# Results on formation energy, Fermi velocity and lattice parameter a for crystals of space group Pmm2 that contain nitrogen

Listed below are the formation energy, Fermi velocity and lattice parameter a of 6 crystals of space group Pmm2 that contain nitrogen. All values are calculated, with LDA as the method and VASP as the program.

| crystal | formation energy (eV/atom) | mean Fermi velocity (×10⁵ m/s) | a (Å) |
|---|---|---|---|
| CrWSiN | -0.39 | 2.673 | 2.72 |
| TaWSiN | -0.43 | 4.657 | 2.78 |
| RuWN2 | -0.10 | 3.113 | 2.78 |
| VWN2 | -1.13 | 4.039 | 2.73 |
| AlWN2 | -0.77 | 5.356 | 2.71 |
| WMoSiN | -0.35 | 3.808 | 2.77 |

Crystals with a higher formation energy tend to have a lower Fermi velocity, although the relation is not strict. The comparison of TaWSiN with VWN2 runs against this tendency. Although the formation energy of TaWSiN is higher, at -0.43 eV/atom compared with -1.13 eV/atom, its Fermi velocity of 4.657 ×10⁵ m/s is higher than the 4.039 ×10⁵ m/s of VWN2. The highest formation energy in the table belongs to RuWN2 (-0.10 eV/atom), the lowest to VWN2 (-1.13 eV/atom).